## Calculated density and volume per atom of crystals of two elements

The table below lists the density and volume per atom of 13 crystals of two elements, calculated with BLYP+D4 in VASP. It should be added that the mean atomic mass follows from the formula alone and is not an outcome of the calculations.

```
crystal  structure  density (g/cm³)  mean atomic mass (u)  volume per atom (Å³)
MgB2        P6/mmm             2.77                    15                   9.2
ZrB2        P6/mmm             6.18                    38                  10.1
Al2O3        P-6m2             3.35                    20                  10.1
TiC      rock salt             4.91                    30                  10.1
Al2O3        P-3m1             3.02                    20                  11.2
TaC      rock salt            14.14                    96                  11.3
WSi2        I4/mmm             9.83                    80                  13.5
CaO      rock salt             3.33                    28                  14.0
TiSi2         Fddd             4.10                    35                  14.0
BaO2        I4/mmm             5.37                    56                  17.4
InP      rock salt             5.73                    73                  21.1
TiTe     rock salt             6.45                    88                  22.6
FeI2     CdI2 type             5.61                   103                  30.5
```

TaC shows the highest density in the set, 14.14 g/cm³, while the lowest density, 2.77 g/cm³, is found for MgB2. For most pairs of crystals in the table, the one with the higher density also has the higher mean atomic mass. One departure from the trend concerns WSi2 and FeI2. With 9.83 g/cm³ against 5.61 g/cm³, WSi2 has the higher density, but its mean atomic mass (80 u) is lower than that of FeI2 (103 u). Although the atoms of FeI2 are heavier, it is the less dense of the two. This follows from the volume per atom, which is 30.5 Å³ for FeI2 against 13.5 Å³ for WSi2. The mean density is 3.77 g/cm³ for the 4 entries that contain oxygen and 6.64 g/cm³ for all other entries.